For 6 crystals with the rutile structure that contain fluorine we calculated the lattice parameter a and shear modulus with PBEsol, using Quantum ESPRESSO, and the results are collected in the following table.

| crystal | a (Å) | shear modulus (GPa) |
|---|---|---|
| NiF2 | 4.6300 | 41 |
| MgF2 | 4.6367 | 51 |
| ZnF2 | 4.7107 | 35 |
| MnF2 | 4.8528 | 27 |
| CdF2 | 5.1173 | 20 |
| CaF2 | 5.1533 | 24 |

The lattice parameter a spans from 4.6300 Å for NiF2 to 5.1533 Å for CaF2. Crystals with a higher shear modulus mostly have a smaller lattice parameter a. The tendency does not hold everywhere. Compare MgF2 and NiF2: the shear modulus is 51 GPa for MgF2 and 41 GPa for NiF2, while the lattice parameter a is 4.6367 Å for MgF2 and 4.6300 Å for NiF2, so the lattice parameter a of MgF2 is larger.